I ran MACE-MPA-0 calculations in MACE on 12 crystals that contain lead, and the table below collects their density and volume per atom. The mean atomic mass needs no calculation. It is fixed by the formula.

| crystal | structure | density (g/cm³) | mean atomic mass (u) | volume per atom (Å³) |
|---|---|---|---|---|
| MgPbSeS | P3m1 | 4.510 | 85.6 | 31.5 |
| SrSn2PbO6 | I-42m | 7.542 | 62.8 | 13.8 |
| BaHf2PbO6 | Pm | 8.967 | 79.8 | 14.8 |
| SrHfTiPbO6 | Pmmm | 7.682 | 61.7 | 13.3 |
| CaZr8Pb7O24 | Pm-3m | 7.289 | 65.1 | 14.8 |
| Cd3PbS4 | R3m | 4.916 | 84.1 | 28.4 |
| Sr2ZrPbO6 | I4/m | 6.391 | 57.0 | 14.8 |
| Sn3PbS4 | Pm-3m | 5.600 | 86.4 | 25.6 |
| Sr2NbPbO6 | P4/mmm | 6.164 | 57.1 | 15.4 |
| BaZrNbPbO6 | F-43m | 7.067 | 62.5 | 14.7 |
| Ga4SiPb | R3m | 6.467 | 85.7 | 22.0 |
| PbSb2S3O3 | Cm | 5.464 | 66.1 | 20.1 |

Crystals with a higher density mostly have a smaller volume per atom, though not in every case. Compare BaHf2PbO6 with SrSn2PbO6: BaHf2PbO6 has the higher density (8.967 g/cm³ versus 7.542 g/cm³), but a volume per atom (14.8 Å³) that is larger than that of SrSn2PbO6 (13.8 Å³). The mean atomic mass explains the result. For BaHf2PbO6 it is 79.8 u, for SrSn2PbO6 62.8 u, and this heavier mass outweighs the larger volume per atom of BaHf2PbO6, making BaHf2PbO6 the denser of the two. I find another exception in Ga4SiPb and Sr2NbPbO6: Ga4SiPb has the higher density of the two (6.467 g/cm³ versus 6.164 g/cm³) and still shows a larger volume per atom (22.0 Å³ versus 15.4 Å³). Density follows from mean atomic mass divided by volume per atom. For Ga4SiPb the mass, 85.7 u, exceeds that of Sr2NbPbO6, 57.1 u, by more than its volume per atom exceeds that of Sr2NbPbO6, so Ga4SiPb ends up the denser crystal.